The table lists band gap, effective hole mass and volume per atom for 8 crystals of space group F-43m. All values were calculated with LDA in SIESTA 5.4.2.

```
crystal     band gap (eV)  hole mass (mₑ)  volume per atom (Å³)
Mg4HfSiO8           4.378            2.47                 10.24
BaCaScTaO6          3.027            1.21                 12.91
KBaZrNbO6           2.212            1.32                 13.40
TiZnGaIr            0.353            0.51                 13.88
MgTiGaIr            1.011            0.70                 14.44
SrTiGaIr            0.368            0.37                 17.10
Ag8SO3              0.440            0.43                 18.69
Ag8S3O              1.259            0.48                 22.63
```

Compare effective hole mass and band gap. In most cases, the crystal with the larger effective hole mass also has the larger band gap. TiZnGaIr and Ag8SO3 are one exception. The effective hole mass of TiZnGaIr is larger (0.51 mₑ against 0.43 mₑ). But its band gap is smaller (0.353 eV against 0.440 eV). Split the table in two. The 5 crystals that contain oxygen have a mean band gap of 2.263 eV. The rest have a mean of 0.577 eV.

These calculations do not show whether all of these crystals can be made. Some exist only on paper.